The table lists the lattice parameter a and maximum zone-centre phonon frequency without LO shift of 8 crystals with the rock-salt structure, calculated with HSE06 in the unnamed code.

| crystal | a (Å) | max. phonon at Γ, no LO shift (cm⁻¹) |
|---|---|---|
| PbS | 5.969 | 36.4 |
| SnSb | 6.113 | 66.7 |
| ZnS | 5.078 | 73.8 |
| HgS | 5.508 | 100.8 |
| TaO | 4.445 | 238.9 |
| ZrO | 4.545 | 412.5 |
| ZrN | 4.562 | 505.9 |
| TaC | 4.449 | 569.6 |

There is an inverse tendency: where the maximum zone-centre phonon frequency without LO shift is higher, the lattice parameter a is usually smaller. One exception is ZrN compared with TaO. Its maximum zone-centre phonon frequency without LO shift of 505.9 cm⁻¹ exceeds the 238.9 cm⁻¹ of TaO, while its lattice parameter a of 4.562 Å is larger than the 4.445 Å of TaO.